The following table holds results for 9 crystals of space group P-3m1, namely their minimum direct gaps. These were computed with LDA (VWN) in FLEUR MaX-R8.1. The crystal structures used here were relaxed beforehand with PBE+D3(BJ). The mean atomic mass in the table is not a result of the calculations. It follows directly from the chemical formula.

| crystal | minimum direct gap (eV) | mean atomic mass (u) |
|---|---|---|
| AlBN2 | 2.1 | 16.45 |
| TiSnS4 | 0.5 | 49.14 |
| ZrSnS4 | 1.4 | 56.36 |
| Ga2SeS | 1.0 | 62.62 |
| WMoS4 | 1.5 | 68.01 |
| Sn2SeS3 | 1.1 | 68.76 |
| PtSn2S6 | 1.4 | 69.43 |
| HfSnS4 | 1.4 | 70.91 |
| WTeSe | 1.4 | 130.14 |

The two ends of the minimum direct gap column are AlBN2, whose value of 2.1 eV is the largest, and TiSnS4, whose value of 0.5 eV is the smallest. For these crystals, the minimum direct gap does not follow the mean atomic mass in any clear way.